## Maximum zone-centre phonon frequency without LO shift, mean nearest-neighbour distance, density of states near the Fermi level and minimum optical phonon frequency of crystals that contain tungsten

Below you'll find maximum zone-centre phonon frequency without LO shift, mean nearest-neighbour distance, density of states near the Fermi level and minimum optical phonon frequency for 7 crystals that contain tungsten. These are calculated values. I used VASP with PBE.

```
crystal             max. phonon at Γ, no LO shift (cm⁻¹)  mean nearest-neighbour distance (Å)  DOS within 0.2 eV of the Fermi level (states/eV per atom)  min. optical phonon at Γ (cm⁻¹)
VWCN (Pmm2)                                       668.33                               2.1380                                                        0.1                           234.11
WMoSiN (Pmm2)                                     508.30                               2.2768                                                        0.4                           128.84
TaW (Cmme)                                        193.31                               2.7541                                                        0.7                            89.66
IrWO4 (Cmmm)                                      716.73                               1.9873                                                        0.3                           109.80
HfWCN (P4/mmm)                                    564.00                               2.2117                                                        0.4                            83.52
ZrW2 (cubic Laves)                                256.41                               2.8631                                                        0.5                           132.85
AlCo2W (P4/mmm)                                   345.67                               2.5503                                                        0.5                           150.55
```

The highest density of states near the Fermi level in the table belongs to TaW (0.7 states/eV per atom). The lowest belongs to VWCN (0.1 states/eV per atom). There is a rough inverse trend. A higher maximum zone-centre phonon frequency without LO shift mostly comes with a lower density of states near the Fermi level. VWCN and IrWO4 are a counterexample. With 716.73 cm⁻¹ against 668.33 cm⁻¹, IrWO4 has the higher maximum zone-centre phonon frequency without LO shift. But its density of states near the Fermi level is higher: 0.3 states/eV per atom, against 0.1 states/eV per atom for VWCN. The mean density of states near the Fermi level is 0.3 states/eV per atom for the 3 crystals that contain nitrogen. For all others it is 0.5 states/eV per atom.